The density of states near the Fermi level and Fermi velocity of 15 crystals that contain silicon were calculated with vdW-DF2 in SIESTA, and the results are collected in the following table. The calculations were performed on structures relaxed beforehand with PBEsol. Of the quantities in the table, the mean atomic mass alone is fixed by the formula and is not a calculated result.

\begin{tabular}{lrrr}
\hline
crystal & DOS within 0.2 eV of the Fermi level (states/eV per atom) & mean atomic mass (u) & mean Fermi velocity (×10⁵ m/s) \\
\hline
NiSi2 (fluorite) & 0.28 & 38.29 & 7.06 \\
NiSi (Pmmn) & 0.27 & 43.39 & 5.87 \\
NiPtSi (half-Heusler) & 0.51 & 93.95 & 5.72 \\
NiPtSi2 (P4mm) & 0.25 & 77.49 & 5.70 \\
MnCo2Si (Heusler) & 0.29 & 50.22 & 5.44 \\
TiNbSi2 (Immm) & 0.48 & 49.24 & 5.42 \\
WSiGe (I4mm) & 0.17 & 94.85 & 4.84 \\
TiNbSiC (R3m) & 0.60 & 45.22 & 4.15 \\
ZrNbSiC (R3m) & 0.67 & 56.06 & 3.57 \\
NbVSiC (R3m) & 0.91 & 45.99 & 3.44 \\
Co2SiGe (P4/mmm) & 0.76 & 54.65 & 2.96 \\
Fe3Si (Fm-3m) & 0.68 & 48.91 & 2.77 \\
NbCrSiC (R3m) & 0.79 & 46.25 & 2.64 \\
Ru3Si (Fm-3m) & 1.31 & 82.82 & 2.35 \\
V3Si (Fm-3m) & 1.20 & 45.23 & 2.18 \\
\hline
\end{tabular}

With 1.31 states/eV per atom, Ru3Si has the highest density of states near the Fermi level of all entries, whereas the density of states near the Fermi level of WSiGe, 0.17 states/eV per atom, is the lowest. Fermi velocity and density of states near the Fermi level are negatively correlated in this set: crystals whose Fermi velocity is higher mostly have a lower density of states near the Fermi level.

Compared with WSiGe, NiPtSi combines a higher Fermi velocity (5.72 ×10⁵ m/s versus 4.84 ×10⁵ m/s) with a higher density of states near the Fermi level (0.51 states/eV per atom versus 0.17 states/eV per atom), contrary to the tendency stated above. For the crystals that contain nickel, 4 in number, the density of states near the Fermi level averages 0.33 states/eV per atom. The others average 0.71 states/eV per atom.